# Point defects in crystals that contain aluminium, with maximum shift of a host atom and gap between filled and empty levels

We calculated the maximum shift of a host atom and gap between filled and empty levels of 10 point defects in crystals that contain aluminium with PBEsol, using the unnamed code. The table collects the results.

| crystal | crystal structure | defect | max. shift of a host atom (Å) | gap between filled and empty levels (eV) |
|---|---|---|---|---|
| Al2GaInO6 | R3 | In-on-Al antisite (site 1 of 2), cell of 40 atoms | 0.19 | 2.999 |
| GaAlN2 | R3m | Ga-on-Al antisite, cell of 28 atoms | 0.05 | 2.565 |
| AlInP2 | Pmc2_1 | Al-on-In antisite, cell of 32 atoms | 0.14 | 1.451 |
| Al2SbP | P3m1 | Sb-on-P antisite, cell of 36 atoms | 0.22 | 0.325 |
| InAlN2 | R3m | In vacancy, cell of 27 atoms | 0.20 | 0.276 |
| LiAlO2 | R-3m | Li vacancy, cell of 63 atoms | 0.09 | 0.000 |
| AlIn4Sb2P3 | R3m | Al-on-In antisite (site 2 of 4), cell of 30 atoms | 0.15 | 0.000 |
| Al2Ga2In3Sb7 | R3m | Sb vacancy (site 5 of 7), cell of 41 atoms | 0.65 | 0.000 |
| ZnAl3GaCdO8 | R3m | Zn-on-Al antisite, cell of 28 atoms | 0.13 | 0.000 |
| Al5Ga2InAs2P6 | P1 | Cu interstitial, cell of 33 atoms | 0.13 | 0.000 |

No clear link between the gap between filled and empty levels and the maximum shift of a host atom shows up in these rows.